Minimum optical phonon frequency, longitudinal speed of sound and lattice parameter b across crystals of space group Pm that contain sulfur

This page collects 7 crystals of space group Pm that contain sulfur together with their minimum optical phonon frequency, longitudinal speed of sound and lattice parameter b, which we calculated with Stillinger-Weber using LAMMPS.

```
crystal      min. optical phonon at Γ (cm⁻¹)  longitudinal speed of sound (km/s)  b (Å)
ZnCd2HgS4                              77.40                                4.48   4.06
Zn5HgS6                                60.34                                4.94   3.89
Cd6TeSe3S2                             59.30                                4.15   4.26
Zn2Hg2Se3S                             55.24                                3.84   4.11
Zn3Cd3Te4S2                            50.78                                4.16   4.27
Hg4Se3S                                46.55                                3.18   4.26
Hg4Te2SeS                              37.36                                2.98   4.37
```

The longitudinal speed of sound and the minimum optical phonon frequency broadly move together here, with a higher longitudinal speed of sound typically paired with a higher minimum optical phonon frequency. Zn5HgS6 and ZnCd2HgS4 break the pattern: Zn5HgS6 has the higher longitudinal speed of sound of the two (4.94 km/s versus 4.48 km/s), and still its minimum optical phonon frequency (60.34 cm⁻¹) is lower than that of ZnCd2HgS4 (77.40 cm⁻¹).